## Formation energies, crystals that contain bismuth

Formation energies were calculated for 13 crystals that contain bismuth with PBE in the unnamed code and are collected below. Mean atomic mass: taken from the formula, not computed.

| crystal | structure | formation energy (eV/atom) | mean atomic mass (u) |
|---|---|---|---|
| LaOs4Bi12 | Im-3 | 0.17 | 200.45 |
| GaBi | P4/nmm | 0.04 | 139.35 |
| GeSnBi2Sb2Te8 | P2 | -0.09 | 133.83 |
| Ba6GaBiO2 | P4/mmm | -1.35 | 113.47 |
| Nb6BiSb | Pm-3 | -0.14 | 111.02 |
| GeSnBi2Sb2Se8 | P2 | -0.24 | 106.04 |
| ScPb2BiO6 | Fm-3m | -1.55 | 76.43 |
| K4ZnBiAs | R3m | -0.41 | 72.24 |
| CoBiO3 | P4mm | -0.96 | 63.18 |
| ScTiBi2O6 | I4/m | -2.13 | 60.68 |
| AlBiO3 | R3c | -2.05 | 56.79 |
| LaScAlBiO6 | R3 | -2.59 | 51.58 |
| KTi2BiO6 | C2/m | -2.41 | 43.98 |

LaOs4Bi12 has the highest formation energy in the table, 0.17 eV/atom. LaScAlBiO6 has the lowest, -2.59 eV/atom. Where the mean atomic mass is higher, the formation energy is mostly higher too. Ba6GaBiO2 vs GeSnBi2Sb2Se8: the mean atomic mass of Ba6GaBiO2 is higher (113.47 u vs 106.04 u), its formation energy lower (-1.35 eV/atom vs -0.24 eV/atom). Contrary to the trend. ScPb2BiO6 and CoBiO3 also go against the trend: ScPb2BiO6 has the higher mean atomic mass (76.43 u vs. 63.18 u), but its formation energy is lower (-1.55 eV/atom vs. -0.96 eV/atom). Crystals that contain oxygen: 7, mean formation energy -1.86 eV/atom. All others: mean -0.11 eV/atom.